A table of volume per atom and net spin moment per atom for crystals of space group R-3m

To get a feel for how such data can be read, we start from a table of 14 crystals of space group R-3m. Their volume per atom and net spin moment per atom were calculated with PBE+U in VASP 6.6.1.

```
crystal      volume per atom (Å³)  net moment per atom (μB)
Mn3Pd2O8                     12.2                      0.00
Ni4SnO8                      11.3                      0.31
Cs2Mn3SnF12                  19.0                      0.28
MnCoO2                       10.5                      0.50
Ba2CaV2O8                    15.6                      0.00
Cs2VTlF6                     20.9                      0.20
Mn3Cu2SbO8                   11.9                      0.86
Cs2Ni3PbF12                  17.2                      0.11
MgMn3CoO8                    11.4                      0.92
Cs2Co3CuF12                  15.8                      0.67
NbCo5O8                      11.2                      0.14
SrV3NiO8                     14.2                      0.39
Gd3Al7Ag2                    19.9                      1.85
EuInCu5                      16.7                      1.01
```

Sorting the table by net spin moment per atom leaves the values of volume per atom in no recognisable order, so the two appear unrelated in this set.